## Table of distance to the site's neighbours, maximum atomic spin moment, change in volume per atom and substitution energy for point defects in crystals that contain silicon

The distance to the site's neighbours, maximum atomic spin moment, change in volume per atom and substitution energy given here for 8 point defects in crystals that contain silicon are results of PBEsol calculations run in the unnamed code.

| crystal | crystal structure | defect | mean distance to neighbours (Å) | max. spin moment of an atom (μB) | change in volume (%) | substitution energy (eV) |
|---|---|---|---|---|---|---|
| Zn4SiSnO8 | I-4 | Li-doped, cell of 28 atoms | 1.9598 | 0.1 | −0.525 | 0.718 |
| Rh3Si2 | P-3m1 | Fe-doped, cell of 30 atoms | 2.6190 | 1.2 | −0.743 | 1.173 |
| ZrTiCoSi2 | I-4m2 | Nb-doped, cell of 25 atoms | 3.0551 | 0.6 | −1.131 | 1.467 |
| SiGe3O8 | C2 | Al-doped, cell of 48 atoms | 1.7448 | 0.2 | 1.446 | 2.798 |
| SiGe5N8 | Pm | C-doped, cell of 28 atoms | 1.8914 | 0.4 | 1.199 | 2.804 |
| Ni2SiO4 | spinel | Pt-doped, cell of 28 atoms | 2.2112 | 1.6 | 3.614 | 3.237 |
| K6Si2O7 | P2_1/c | N-doped, cell of 30 atoms | 1.7275 | 0.5 | 0.964 | 5.338 |
| SiO2 | P4_12_12 | Cd-doped, cell of 24 atoms | 2.0733 | 0.3 | 9.056 | 10.405 |

In general, the substitution energy is higher where the change in volume per atom is larger. An exception appears when Li-doped Zn4SiSnO8 is compared with Nb-doped ZrTiCoSi2. With a change in volume per atom of −0.525 % against −1.131 %, Li-doped Zn4SiSnO8 has the larger change in volume per atom, while its substitution energy (0.718 eV) is lower than that of Nb-doped ZrTiCoSi2 (1.467 eV).

Al-doped SiGe3O8 and N-doped K6Si2O7 also depart from the tendency. Although Al-doped SiGe3O8 has the larger change in volume per atom of the two (1.446 % against 0.964 %), its substitution energy of 2.798 eV is lower than the 5.338 eV found for N-doped K6Si2O7. Of all entries, Cd-doped SiO2 has the highest substitution energy (10.405 eV) and Li-doped Zn4SiSnO8 the lowest substitution energy (0.718 eV). Crystals that contain oxygen, 5 in number, have a mean substitution energy of 4.499 eV, while the rest average 1.815 eV. All defects are neutral. Their energies refer to atoms exchanged with the pure elements.